**Calculated work function, density of states near the Fermi level and mean nearest-neighbour distance of films with (110) faces**

For 9 films with (110) faces, work function, density of states near the Fermi level and mean nearest-neighbour distance were computed with VASP 6.6.1 at the PBE level and are collected below.

```
crystal,crystal structure,film,work function (eV),DOS within 0.2 eV of the Fermi level (states/eV per atom),mean nearest-neighbour distance (Å)
AlRh(110),–,"8 Å, Al at the surface",4.81,0.423,2.556
HfC(110),rock salt,8.2 Å,3.76,0.413,2.249
AlAgRhRu(110),F-43m,6.6 Å,4.76,1.261,2.581
HfRu(110),CsCl type,9.2 Å,4.42,0.604,2.732
ZnRuB4(110),Pmm2,9.8 Å,4.26,0.252,1.827
AlRu2Si(110),–,"8 Å, Si at the surface",4.74,0.657,2.525
AlCo(110),CsCl type,6.0 Å,4.79,0.885,2.441
NiIr(110),P4/mmm,15.1 Å,5.24,1.490,2.572
Fe3Co2Pt(110),P4/mmm,7.8 Å,4.83,0.888,2.452
```

A larger work function mostly goes with a higher density of states near the Fermi level, though not in every case. For AlRh(110) and AlAgRhRu(110), the trend is reversed: 4.81 eV against 4.76 eV in work function, but 0.423 states/eV per atom against 1.261 states/eV per atom in density of states near the Fermi level, so the density of states near the Fermi level of AlRh(110) is lower. For AlAgRhRu(110) and AlRu2Si(110), the work functions almost coincide at 4.76 eV and 4.74 eV, while the densities of states near the Fermi level are 1.261 states/eV per atom and 0.657 states/eV per atom.